## Maximum gap near the Fermi level and defect formation energy of point defects in crystals that contain silicon

Below are maximum gap near the Fermi level and defect formation energy of 15 point defects in crystals that contain silicon. None of the values is measured. They were computed in Quantum ESPRESSO with PBEsol.

```
crystal,crystal structure,defect,max. gap near the Fermi level (eV),defect formation energy (eV)
Si3Ge3N8,R3,"Si-on-Ge antisite, cell of 28 atoms",3.1,-2.48
Si13Ge,Cm,"Ge-on-Si antisite (site 4 of 13), cell of 42 atoms",0.5,0.00
Si5Ge2,Imm2,"Si-on-Ge antisite (site 3 of 4), cell of 28 atoms",0.3,0.01
SiC,Amm2,"H interstitial, +3% biaxial strain in the (001) plane, cell of 33 atoms",0.2,0.84
ZrHfSi2O8,I-4m2,"Li interstitial, cell of 37 atoms",4.8,1.42
Li2Si2O5,Ccc2,"O interstitial, cell of 37 atoms",3.7,1.54
SiO2,P4_12_12,"H interstitial, cell of 25 atoms",3.3,2.40
SiGe5N8,R-3m,"N vacancy (next to 3 Ge and 1 Si), cell of 27 atoms",1.0,2.64
Ti2Pt2SiGe,R3m,"Pt vacancy (next to 3 Ge, 1 Si and 4 Ti), cell of 23 atoms",0.7,3.20
SnSiO4,Cmmm,"O vacancy (3-fold site), −1% biaxial strain in the (001) plane, cell of 23 atoms",2.4,3.92
Mg2SiSnN4,I-4,"Sn-on-Mg antisite (site 1 of 2), cell of 32 atoms",1.5,4.50
TiSiC2,P3m1,"C-on-Si antisite, cell of 36 atoms",0.9,4.65
MgZnSi2O6,R3,"Si-on-Mg antisite, cell of 40 atoms",2.9,5.63
TiSi3C4,Pmm2,"Ti vacancy, cell of 31 atoms",0.5,6.53
ZnCdSiO4,I2_12_12_1,"Cd-on-Si antisite, cell of 28 atoms",1.5,10.03
```

For maximum gap near the Fermi level, the Li interstitial in ZrHfSi2O8 leads with 4.8 eV. The H interstitial in SiC comes last with 0.2 eV. In this set, the defect formation energy does not follow the maximum gap near the Fermi level in any clear way.